### Computed values of formation energy, density and mean nearest-neighbour distance for crystals that contain niobium

In the table that follows, 18 crystals that contain niobium are listed together with their formation energy, density and mean nearest-neighbour distance, as calculated with PBE in GPAW.

| crystal | structure | formation energy (eV/atom) | density (g/cm³) | mean nearest-neighbour distance (Å) |
|---|---|---|---|---|
| NbBiO4 | Pnna | -2.1339 | 7.02 | 1.95 |
| NbW2Si6 | C2/m | -0.3822 | 8.27 | 2.65 |
| NbV3C4 | P4/mmm | -0.4594 | 6.29 | 2.06 |
| Hf7Nb2 | P-6m2 | 0.0805 | 12.32 | 2.92 |
| Ta3NbO10 | Pmm2 | -2.7384 | 7.41 | 1.94 |
| NbAlCuAg | P4mm | -0.1074 | 7.75 | 2.67 |
| HfNbO4 | Pc | -2.9453 | 8.41 | 2.07 |
| NbMoN2 | P-6m2 | -0.6139 | 8.64 | 2.19 |
| Hf2Nb4B3C2 | C2 | -0.6344 | 8.90 | 2.23 |
| Nb2Mo | P-3m1 | -0.0742 | 9.09 | 2.79 |
| NbTeO | Cmmm | -1.2182 | 6.98 | 2.31 |
| Ta2NbWSe8 | P2/m | -0.4976 | 8.05 | 2.55 |
| Ta3Nb3Al4 | Amm2 | -0.2287 | 9.00 | 2.61 |
| Nb4N5 | I4/m | -1.0812 | 7.24 | 2.11 |
| Sr2ZrNbO6 | C2/m | -3.0467 | 5.51 | 2.15 |
| Ta4NbWC6 | P3m1 | -0.5117 | 13.37 | 2.22 |
| NbAl | P4/mmm | -0.2907 | 5.92 | 2.82 |
| NbMo3SiC3 | Immm | 0.2841 | 7.70 | 2.20 |

As a rule, though not without exceptions, the crystals with the larger mean nearest-neighbour distances are also those with the higher formation energies. An exception is provided by NbW2Si6 and NbMo3SiC3. The mean nearest-neighbour distance is larger for NbW2Si6, at 2.65 Å compared with 2.20 Å, yet the formation energy of NbW2Si6 is lower, at -0.3822 eV/atom compared with 0.2841 eV/atom. A similar exception is presented by NbTeO relative to NbV3C4. The mean nearest-neighbour distance of NbTeO is larger (2.31 Å against 2.06 Å), while its formation energy is lower, with -1.2182 eV/atom compared with -0.4594 eV/atom. The 5 crystals that contain oxygen have a mean formation energy of -2.4165 eV/atom, while the mean for the remaining crystals is -0.3474 eV/atom. For NbV3C4 and HfNbO4 the mean nearest-neighbour distance is practically the same, 2.06 Å against 2.07 Å. The formation energy, however, is -0.4594 eV/atom in the one case and -2.9453 eV/atom in the other. Of all entries, the formation energy of NbMo3SiC3 is the highest, with 0.2841 eV/atom. The formation energy of Sr2ZrNbO6 is the lowest, with -3.0467 eV/atom.